The volume per atom, density and density of states near the Fermi level of crystals that contain germanium

This table covers 10 crystals that contain germanium. The volume per atom, density and density of states near the Fermi level shown for each were computed with GFN1-xTB, and the runs were done in tblite.

```
crystal     structure  volume per atom (Å³)  density (g/cm³)  DOS within 0.2 eV of the Fermi level (states/eV per atom)
Ge9Sn             R3m                 25.08            5.114                                                       0.05
Ge3C2             R3m                 15.38            5.224                                                       0.22
SiGe4C5            Cm                 12.52            5.022                                                       0.10
Ge7C             Amm2                 22.37            4.829                                                       0.13
Si3GeC4            Pm                 15.04            2.829                                                       0.35
Si2Ge7Sn          R3m                 24.55            4.621                                                       0.07
Si3GeC6           R3m                 10.65            3.568                                                       0.16
Si4Ge3PbC2        R3m                 18.25            5.108                                                       0.22
Si4Ge5Sn          R3m                 24.00            4.111                                                       0.07
Si4Ge2PbC3       P3m1                 16.06            5.177                                                       0.15
```

The density of states near the Fermi level is highest for Si3GeC4, with 0.35 states/eV per atom, and lowest for Ge9Sn, with 0.05 states/eV per atom. On the whole, a larger volume per atom goes with a lower density of states near the Fermi level, but not in every case. The trend does not hold for Si4Ge3PbC2 and SiGe4C5. With 18.25 Å³ against 12.52 Å³, Si4Ge3PbC2 has the larger volume per atom, and still its density of states near the Fermi level, at 0.22 states/eV per atom, is higher than that of SiGe4C5, at 0.10 states/eV per atom. Si3GeC4 and Si3GeC6 also go against the tendency. The volume per atom of Si3GeC4 is larger (15.04 Å³ against 10.65 Å³), but its density of states near the Fermi level (0.35 states/eV per atom) is higher than that of Si3GeC6 (0.16 states/eV per atom).